**Table of mean nearest-neighbour distance and band gap for crystals that contain hydrogen**

Calculations with vdW-DF-C09 in SIESTA were carried out for 13 crystals that contain hydrogen, and the resulting mean nearest-neighbour distance and band gap are collected below.

\begin{tabular}{lrr}
\hline
crystal & mean nearest-neighbour distance (Å) & band gap (eV) \\
\hline
NiH2O2 (P-3m1) & 1.21 & 0.8 \\
MgCdH4O4 (C2/m) & 1.23 & 2.3 \\
LiH2N (Fddd) & 1.31 & 3.3 \\
LiH2N (I-4) & 1.31 & 3.2 \\
LiH2N (Pccn) & 1.32 & 3.0 \\
LiH2N (P-42\_1m) & 1.32 & 3.8 \\
LiH2N (P4\_2/ncm) & 1.32 & 3.4 \\
Li2PdH2 (I4/mmm) & 1.79 & 0.0 \\
Cu2PdH2 (I4/mmm) & 1.80 & 0.0 \\
SrPbH4 (P4/nmm) & 2.23 & 0.4 \\
CaH2 (Pnma) & 2.27 & 3.0 \\
SrH2 (Pnma) & 2.46 & 3.1 \\
CsH (CsCl type) & 3.23 & 2.7 \\
\hline
\end{tabular}

No clear relation between the mean nearest-neighbour distance and the band gap is found in this table. A mean band gap of 3.3 eV is obtained for the 5 crystals that contain nitrogen, compared with 1.5 eV for the rest.